UPET 0.3.1 was used to calculate maximum shift of a host atom and defect formation energy at the PET-OMAD-S level for 15 point defects in crystals that contain bismuth, and the table reports the values obtained.

```
crystal     crystal structure                                             defect  max. shift of a host atom (Å)  defect formation energy (eV)
Na6BiSb                 P-6m2                  Li interstitial, cell of 25 atoms                            3.0                          -0.2
In7Bi                   P-6m2         In vacancy (site 2 of 3), cell of 23 atoms                            0.1                           0.3
In3Bi2Sb                 Pmm2         In vacancy (site 3 of 4), cell of 23 atoms                            0.3                           0.6
Au2Bi             cubic Laves                       Au vacancy, cell of 23 atoms                            0.1                           0.6
In2Bi                P6_3/mmc                       Bi vacancy, cell of 35 atoms                            0.3                           0.7
KZnBi                  P4/nmm                       Zn vacancy, cell of 23 atoms                            0.1                           0.8
Bi4P2Te5Se               P3m1         Bi vacancy (site 2 of 4), cell of 35 atoms                            0.2                           1.0
La3Pt3Bi4               I-43d                Pt-on-Bi antisite, cell of 40 atoms                            0.2                           1.0
LaBi                rock salt                  Bi interstitial, cell of 33 atoms                            0.3                           1.2
Bi5SbTe9                    –  Te vacancy (site 5 of 9), sheet, cell of 29 atoms                            0.1                           1.3
BiSb3Te5Se                  –  Sb vacancy (site 2 of 3), sheet, cell of 19 atoms                            1.8                           1.4
AgBiSe2                  R-3m                       Bi vacancy, cell of 27 atoms                            0.3                           1.6
CaZnBiF                P4/nmm                  Bi interstitial, cell of 33 atoms                            1.4                           2.2
Rb2Mg2BiSb               P4mm                       Bi vacancy, cell of 23 atoms                            0.1                           2.6
Zn2BiSbO6                 R-3                Zn-on-Sb antisite, cell of 40 atoms                            0.2                           4.0
```

The largest value of defect formation energy is found for the Zn-on-Sb antisite in Zn2BiSbO6, the smallest for the Li interstitial in Na6BiSb. The two values are 4.0 eV and -0.2 eV. In this set of crystals, maximum shift of a host atom shows no clear dependence on defect formation energy. For the subset of 3 crystals that contain zinc, the average defect formation energy is 2.3 eV. The complementary subset averages 1.0 eV. The energies listed are those of neutral defects, where atoms are exchanged with the pure elements.